### Calculated Debye temperature and bulk modulus of crystals of space group P-4m2 that contain tin

The table lists the Debye temperature and bulk modulus of 9 crystals of space group P-4m2 that contain tin, calculated with r2SCAN in VASP 6.6.1.

```
crystal     elastic Debye temperature (K)  bulk modulus (GPa)
Sc2Au2GeSn                         282.70              105.13
Si7Sn                              528.11               87.53
Si3Sn                              437.80               78.73
Si2GeSn                            392.40               73.15
SiGe2Sn                            350.16               67.73
Ge3Sn                              310.15               60.41
CdSnAs2                            229.62               55.67
SiSn3                              260.35               51.57
GeSnPb2                            160.09               37.97
```

Crystals with a higher bulk modulus tend to have a higher Debye temperature as well. The trend does not hold for Sc2Au2GeSn and Si2GeSn, among others: Sc2Au2GeSn has the higher bulk modulus of the two (105.13 GPa against 73.15 GPa) but a lower Debye temperature (282.70 K against 392.40 K).